## Table of band gap, density and mean nearest-neighbour distance for crystals that contain tellurium

The values below were calculated, not measured. They cover band gap, density and mean nearest-neighbour distance for 11 crystals that contain tellurium and were obtained with SCAN+rVV10 in VASP. Mean atomic masses were taken from the formulas and were not a result of the calculations.

```
crystal      structure  band gap (eV)  mean atomic mass (u)  density (g/cm³)  mean nearest-neighbour distance (Å)
Te2C              Pa-3            1.3                    89            4.236                                1.912
TeO2              Aea2            0.0                    53            6.314                                1.925
Be2TeSe          I-42d            2.5                    56            4.765                                2.293
MgAlSbTe           R3m            1.8                    75            4.002                                2.699
Hg2TeSe          I-42d            0.0                   152            8.076                                2.702
GeTe              P3m1            0.0                   100            5.497                                2.742
In2Bi2Te3S3         Pm            0.6                   113            6.512                                2.748
CdAg2SnTe4       I-42m            0.0                   120            6.032                                2.756
TiTe2              R3m            0.0                   101            6.010                                2.782
CdTe            P3_121            0.4                   120            6.512                                2.829
Mg2ZnTe3         P-3m1            0.0                    83            5.483                                2.909
```

The highest density was found for Hg2TeSe, at 8.076 g/cm³. The lowest density was that of MgAlSbTe, at 4.002 g/cm³. Where the mean atomic mass was higher, the density was mostly higher too. The comparison of Te2C with TeO2 ran the other way. With 89 u against 53 u, Te2C had the higher mean atomic mass, yet its density of 4.236 g/cm³ was lower than the 6.314 g/cm³ of TeO2. Volume per atom explains why Te2C was less dense than TeO2 even with heavier atoms. Each atom of Te2C occupied 34.917 Å³, each atom of TeO2 only 13.991 Å³, and density is the mean atomic mass divided by the volume per atom.